For 13 crystals of space group Immm, the density and density of states near the Fermi level given below were calculated at the PBEsol level using VASP 6.6.1. The mean atomic mass column follows from the formulas and is not an outcome of the calculations.

| crystal | density (g/cm³) | mean atomic mass (u) | DOS within 0.2 eV of the Fermi level (states/eV per atom) |
|---|---|---|---|
| HgPb2Te3 | 8.831 | 166 | 0.313 |
| NbPt2 | 17.235 | 161 | 0.529 |
| GaIn2Te2Se | 6.682 | 106 | 0.356 |
| Hf2Nb2WN5 | 12.361 | 80 | 0.404 |
| Ga4Mo | 7.378 | 75 | 0.248 |
| Co2Pd | 10.396 | 75 | 1.113 |
| HfNb2N3 | 10.378 | 68 | 0.311 |
| Cd2CuO3 | 7.747 | 56 | 0.140 |
| AlCoCu2 | 7.668 | 53 | 0.676 |
| Y2AlSi2 | 4.368 | 52 | 0.472 |
| Co2RuSi6 | 5.397 | 43 | 0.439 |
| CoNi2Si6 | 5.002 | 38 | 0.145 |
| Ti4NbN5 | 6.155 | 35 | 0.433 |

The density ranges from 4.368 g/cm³ for Y2AlSi2 to 17.235 g/cm³ for NbPt2. The table shows a tendency for mean atomic mass and density to increase together: where the mean atomic mass is higher, the density is mostly higher. GaIn2Te2Se and HfNb2N3 run against this tendency. The mean atomic mass of GaIn2Te2Se is higher (106 u against 68 u), yet its density is lower (6.682 g/cm³ against 10.378 g/cm³). In comparison with HfNb2N3, the crystal GaIn2Te2Se has heavier atoms yet a lower density. The reason is the volume per atom: 26.2 Å³ for GaIn2Te2Se and 10.8 Å³ for HfNb2N3. Of the crystals listed, 3 contain silicon. Their mean density is 4.922 g/cm³, while that of the others is 9.483 g/cm³.